Below are calculated values of formation energy and mean nearest-neighbour distance for 13 crystals that contain yttrium. The calculations used MACE-MPA-0 in MACE. The mean atomic mass is not a calculated result. It follows from the formula.

| crystal | mean atomic mass (u) | formation energy (eV/atom) | mean nearest-neighbour distance (Å) |
|---|---|---|---|
| YNbPb2O6 (Fm-3m) | 69 | −2.3331 | 2.227 |
| YCo2 (cubic Laves) | 69 | −0.1750 | 2.684 |
| YTlO3 (R32) | 68 | −2.2097 | 2.245 |
| La2LuYO6 (P2_1/c) | 64 | −3.6828 | 2.249 |
| La2YAlO6 (Amm2) | 49 | −3.4739 | 2.137 |
| YGaIn2O6 (P-6m2) | 48 | −2.1729 | 2.106 |
| Y2Ge2O7 (C2/c) | 40 | −2.7673 | 1.857 |
| Y3AlO6 (Cm) | 39 | −3.3894 | 2.035 |
| Y2Sc5N7 (Immm) | 36 | −1.8480 | 2.279 |
| Y2Al3GaN6 (Cm) | 34 | −1.1936 | 1.967 |
| YAl3P2N2 (Cm) | 32 | −0.9593 | 2.074 |
| YScAl2N4 (Pm) | 30 | −1.4524 | 1.963 |
| YAlSi2O7 (C2/m) | 26 | −3.1965 | 1.713 |

YCo2 has the largest mean nearest-neighbour distance in the table, at 2.684 Å. YAlSi2O7 has the smallest, at 1.713 Å. Where the mean atomic mass is higher, the mean nearest-neighbour distance is mostly larger too. La2YAlO6 has a higher mean atomic mass than Y2Sc5N7, at 49 u against 36 u. Yet its mean nearest-neighbour distance is smaller, at 2.137 Å against 2.279 Å.